For 9 crystals that contain tungsten I computed the densities of states near the Fermi level with LDA in Elk 10.4.9. The table gives the results. The calculations start from structures previously relaxed with PBE+D3(BJ). Unlike the other columns, the mean atomic mass follows directly from the formula.

```
crystal  structure  mean atomic mass (u)  DOS within 0.2 eV of the Fermi level (states/eV per atom)
WS2      CdI2 type                  82.7                                                      0.366
WO2       fluorite                  71.9                                                      1.467
NbWSe3S       P3m1                  91.0                                                      0.458
VWS4         P-6m2                  60.5                                                      0.507
ReWS4        P-6m2                  83.0                                                      0.571
TaWSe3S       P3m1                 105.6                                                      0.442
NbWSeS3       P3m1                  75.3                                                      0.449
TaWS4        P-6m2                  82.2                                                      0.391
NbWS4        P-6m2                  67.5                                                      0.424
```

- The density of states near the Fermi level ranges from 0.366 states/eV per atom for WS2 to 1.467 states/eV per atom for WO2.
- The density of states near the Fermi level and the mean atomic mass do not appear to be related in any clear way here.
- TaWSe3S and NbWSeS3 are almost equal in density of states near the Fermi level, at 0.442 states/eV per atom and 0.449 states/eV per atom. Their mean atomic masses, 105.6 u and 75.3 u, are clearly apart.
- In the series VWS4 0.507 states/eV per atom, NbWS4 0.424 states/eV per atom, TaWS4 0.391 states/eV per atom, where one element moves down a group, the density of states near the Fermi level falls at each step.